The table lists the ionisation energy, minimum direct gap, mean nearest-neighbour distance and electron affinity of 11 films that contain sulfur. All values were calculated with r2SCAN+D3(BJ)-ATM in the unnamed code.

```
crystal              crystal structure                    film  ionisation energy (eV)  minimum direct gap (eV)  mean nearest-neighbour distance (Å)  electron affinity (eV)
Sr3Ca3Ti6S4O14(100)                  –   8 Å, S at the surface                    7.33                    1.691                                2.068                     5.7
Mg2ZnCd2S5(100)                   Imm2                   4.0 Å                    6.34                    2.990                                2.350                     3.3
ZrSO(100)                       P4/nmm                  10.7 Å                    6.16                    1.866                                2.304                     4.3
ZnAlPS(11-20)                      R3m                   9.6 Å                    6.07                    2.340                                2.289                     3.9
Ag3AsS4(100)                    Pmn2_1                  15.5 Å                    5.91                    1.355                                2.300                     4.6
CsCSN(100)                        Pnma                  12.3 Å                    5.78                    4.911                                1.786                     0.9
ZnHg2TeS2(100)                    Imm2                   8.6 Å                    5.74                    1.482                                2.405                     4.3
ZnHg2Te2S(010)                       –  13 Å, S at the surface                    5.19                    0.539                                2.541                     4.7
Cu2GeS3(010)                        Cc                  11.3 Å                    5.14                    0.745                                2.225                     4.4
AgSbS(100)                        Pnma                  12.3 Å                    4.82                    0.886                                2.450                     4.4
SrCu2S2(100)                    I4/mmm                  11.2 Å                    3.85                    0.616                                2.396                     3.3
```

The minimum direct gap and the ionisation energy tend to rise together. A larger minimum direct gap usually goes with a higher ionisation energy. CsCSN(100) and Sr3Ca3Ti6S4O14(100) break the pattern. The minimum direct gap is 4.911 eV for CsCSN(100) and 1.691 eV for Sr3Ca3Ti6S4O14(100). The ionisation energy is 5.78 eV for CsCSN(100) and 7.33 eV for Sr3Ca3Ti6S4O14(100), so that of CsCSN(100) is lower. This is not the only exception. For AgSbS(100) and ZnHg2Te2S(010), the minimum direct gap is 0.886 eV and 0.539 eV, so AgSbS(100) has the larger minimum direct gap. The ionisation energy is 4.82 eV for AgSbS(100) and 5.19 eV for ZnHg2Te2S(010), so the ionisation energy of AgSbS(100) is lower.